Calculated values of distance to the site's neighbours and change in volume per atom for 21 point defects in crystals that contain tungsten follow. Method: SevenNet-0, program: SevenNet 0.13.0.

| crystal | crystal structure | defect | mean distance to neighbours (Å) | change in volume (%) |
|---|---|---|---|---|
| WMoO6 | P4mm | H-doped, cell of 32 atoms | 1.70 | −0.3 |
| WO3 | P6/mmm | 16.7% Nb | 1.99 | 1.4 |
| CrW2MoC4 | Pmm2 | 12.5% Re | 2.15 | −0.4 |
| TaWMoN3 | R3 | Nb-doped, cell of 24 atoms | 2.25 | 0.7 |
| V2W2MoC3N2 | Cm | 11.1% S | 2.32 | 2.8 |
| Ti3WO8 | Cmmm | Cl-doped, cell of 24 atoms | 2.44 | 5.5 |
| Lu6WO12 | R-3 | 4.17% S | 2.49 | 2.9 |
| TaWCN | Pmm2 | 12.5% Bi | 2.52 | 1.6 |
| WMoN2 | P3m1 | 12.5% S | 2.53 | 5.9 |
| ReW6 | C2/m | Cr-doped, cell of 28 atoms | 2.67 | −0.6 |
| W5Si8Ge2 | C2/m | 10% Ta | 2.68 | 0.8 |
| WMoSi2Ge2 | Cmmm | Al-doped, cell of 36 atoms | 2.68 | −0.1 |
| WSiGe | I4mm | Zn-doped, cell of 27 atoms | 2.69 | 0.0 |
| W3Mo | Cmmm | 25% Cr | 2.71 | −1.3 |
| VW2Si3Ge3 | Cm | As-doped, cell of 27 atoms | 2.72 | 1.0 |
| Ti9WGe6 | Amm2 | Si-doped, cell of 32 atoms | 2.72 | −0.3 |
| GaW3 | Pm-3n | Zn-doped, cell of 32 atoms | 2.79 | −0.1 |
| Ir3W | P6_3/mmc | Ta-doped, cell of 24 atoms | 2.79 | 0.6 |
| W7Mo | P-4m2 | 3.57% Mn | 2.80 | −1.0 |
| Ta2W3Mo | Cmm2 | 8.33% Bi | 2.87 | 1.7 |
| Ta2NbAl12W | Pmmm | Cd-doped, cell of 32 atoms | 2.89 | 1.1 |

Of all entries, Cd-doped Ta2NbAl12W reaches the largest distance to the site's neighbours (2.89 Å), while H-doped WMoO6 has the smallest (1.70 Å). No clear relation between change in volume per atom and distance to the site's neighbours appears in this table.